# Crystals that contain nitrogen compared by minimum optical phonon frequency and elastic constant C33

Using UPET 0.3.1 at the PET-OMAD-S level, the minimum optical phonon frequency and elastic constant C33 were obtained for 12 crystals that contain nitrogen. They are listed below.

\begin{tabular}{lrr}
\hline
crystal & min. optical phonon at Γ (cm⁻¹) & C33 (GPa) \\
\hline
TiVMoN3 (P3m1) & 127.8 & 439 \\
Sc2GaInN4 (R-3m) & 92.2 & 368 \\
ZrMoN2 (P-3m1) & 146.0 & 639 \\
Zr2HfNbN4 (P-6m2) & 99.2 & 453 \\
Ti3Ta2Nb2N7 (R3m) & 72.7 & 392 \\
Y3Ga2InN6 (P3m1) & 46.5 & 182 \\
MoN (WC type) & 483.5 & 568 \\
Sc4AlN5 (R-3m) & 126.6 & 437 \\
AlGa2BN4 (P3m1) & 112.0 & 460 \\
ScInAsN (P3m1) & 70.5 & 130 \\
ZrHfMo4N6 (P312) & 121.8 & 683 \\
NbVN2 (P3m1) & 108.9 & 404 \\
\hline
\end{tabular}

At 483.5 cm⁻¹, the minimum optical phonon frequency of MoN is the highest in the table. That of Y3Ga2InN6, 46.5 cm⁻¹, is the lowest. On the whole, the minimum optical phonon frequency is higher where the elastic constant C33 is higher. Zr2HfNbN4 and Sc4AlN5 go against this: Zr2HfNbN4 has the higher elastic constant C33 (453 GPa against 437 GPa), yet its minimum optical phonon frequency is lower (99.2 cm⁻¹ against 126.6 cm⁻¹). Likewise, AlGa2BN4 and TiVMoN3 do not follow the pattern. AlGa2BN4 has the higher elastic constant C33, 460 GPa against 439 GPa. Its minimum optical phonon frequency, however, is lower than the one obtained for TiVMoN3: 112.0 cm⁻¹ compared with 127.8 cm⁻¹. Splitting the table, the 4 crystals that contain molybdenum average 219.8 cm⁻¹ in minimum optical phonon frequency, while the others average 91.1 cm⁻¹.